For 10 crystals of space group P3m1, the isotopically pure lattice thermal conductivity at 300 K, volume per atom, density and formation energy were determined by calculation. The method was PET-OMAD-S and the code was UPET 0.3.1.

```
crystal,"lattice thermal conductivity at 300 K, single isotopes (W/(m K))",volume per atom (Å³),density (g/cm³),formation energy (eV/atom)
ScAl3N4,92,11.35,3.326,-1.500
YAlN2,17,14.01,4.263,-1.320
B8PN7,210,6.60,3.390,-0.952
MgZnCdS3,9,22.11,3.734,-0.940
BeCd2Se3,3,24.22,5.380,-0.547
GaAlP2,44,20.30,3.244,-0.478
ScIn3N4,55,15.15,6.104,-0.452
AlGa3P4,50,20.21,3.699,-0.437
Ga3AsP2,34,20.94,4.574,-0.366
GaB2As3,52,16.36,5.349,0.058
```

Of the crystals considered, B8PN7 has the highest isotopically pure lattice thermal conductivity at 300 K, at 210 W/(m K), whereas BeCd2Se3 has the lowest, at 3 W/(m K). In broad terms, the volume per atom tends to be smaller where the isotopically pure lattice thermal conductivity at 300 K is higher. Comparing AlGa3P4 with YAlN2 illustrates a departure from the trend. With an isotopically pure lattice thermal conductivity at 300 K of 50 W/(m K) against 17 W/(m K), AlGa3P4 might be expected to follow the pattern, yet its volume per atom of 20.21 Å³ is larger than the 14.01 Å³ found for YAlN2. The mean isotopically pure lattice thermal conductivity at 300 K is 94 W/(m K) for the 4 crystals that contain nitrogen and 32 W/(m K) for all others.